What the table holds is the electron affinity and band gap of 11 sheets that contain selenium, and every value comes from an r2SCAN calculation run in GPAW 26.7.0. These calculations start from structures relaxed earlier with another method, namely PBE+D3(BJ).

| crystal | form | electron affinity (eV) | band gap (eV) |
|---|---|---|---|
| WSe2 | 2 layers | 3.7 | 1.43 |
| MoSeS | 2 layers | 3.7 | 0.95 |
| GaSe | 3 layers | 3.8 | 1.76 |
| Al2SeS | 2 layers | 4.1 | 1.97 |
| MoSe2 | 3 layers | 4.1 | 1.04 |
| InSe | 3 layers | 4.6 | 1.17 |
| PtSe2 | 2 layers | 4.7 | 0.36 |
| Hf3Te2SeS3 | single layer | 4.8 | 0.39 |
| HfSe2 | 2 layers | 5.0 | 0.77 |
| SnSe2 | turned 180°, Se over Se | 5.4 | 0.89 |
| GeSnSe4 | 2 layers | 5.7 | 0.36 |

On the whole, electron affinity and band gap pull in opposite directions, in the sense that crystals whose electron affinity is larger mostly have a smaller band gap. One exception is Al2SeS against MoSeS: Al2SeS has the larger electron affinity (4.1 eV against 3.7 eV), yet its band gap is larger, 1.97 eV against 0.95 eV. Next, SnSe2 and PtSe2 give us one more exception. Even though SnSe2 has the larger electron affinity (5.4 eV, compared with 4.7 eV for PtSe2), the band gap of SnSe2 is larger, at 0.89 eV against 0.36 eV.